**Crystals of space group R32 compared by minimum direct gaps**

Calculations with GLLB-SC in GPAW 26.7.0 supplied the minimum direct gaps for the 10 crystals of space group R32 listed here. The atomic positions and cell shapes come from a prior relaxation at the PBEsol level. The mean atomic mass is included for reference. It depends only on the formula and not on any calculation.

\begin{tabular}{lrr}
\hline
crystal & minimum direct gap (eV) & mean atomic mass (u) \\
\hline
SrY2TiO6 & 4.559 & 41 \\
CaHfAl2O6 & 6.655 & 37 \\
RbBe2BO3F2 & 10.956 & 22 \\
GaInO3 & 3.656 & 47 \\
LiNb2AgO6 & 3.489 & 40 \\
Na2NbNO6 & 4.724 & 25 \\
GaInS3 & 1.623 & 56 \\
BaHfAl2O6 & 5.782 & 47 \\
BaZrAl2O6 & 5.642 & 38 \\
ScAlO3 & 7.819 & 24 \\
\hline
\end{tabular}

Crystals with a higher mean atomic mass tend, on the whole, to have a smaller minimum direct gap. One departure from the rule concerns BaHfAl2O6 and LiNb2AgO6. Although BaHfAl2O6 has the higher mean atomic mass (47 u, compared with 40 u), its minimum direct gap of 5.782 eV is larger than the 3.489 eV of LiNb2AgO6. The minimum direct gap ranges from 1.623 eV for GaInS3 to 10.956 eV for RbBe2BO3F2.